# Results for crystals that contain selenium: band gaps

For 9 crystals that contain selenium, the band gaps were calculated with LDA, using CP2K. The results are given in the table below. Structural relaxation was done in advance with PBEsol, and these calculations start from the relaxed structures. No calculation was needed for the mean atomic mass, since it follows from the formula.

| crystal | structure | band gap (eV) | mean atomic mass (u) |
|---|---|---|---|
| MnSe | NiAs type | 0.000 | 67.0 |
| Ti3SeS2 | Cm | 0.000 | 47.8 |
| MnHgTeSe | P3m1 | 0.000 | 115.5 |
| YAlSe3 | P6_3/mmc | 0.000 | 70.6 |
| Na2Ga2Te3Se | Fmm2 | 0.261 | 80.9 |
| ZnCd3Se4 | P3m1 | 0.423 | 89.8 |
| MgCr2Se4 | spinel | 0.618 | 63.5 |
| ZnCd3SeS3 | R3m | 0.844 | 72.2 |
| Zn2SeS | P6_3mc | 1.305 | 60.4 |

Averaged over the 3 crystals that contain zinc, the band gap is 0.857 eV, compared with 0.146 eV for the rest. In this table, the band gap and the mean atomic mass show no clear relation to each other.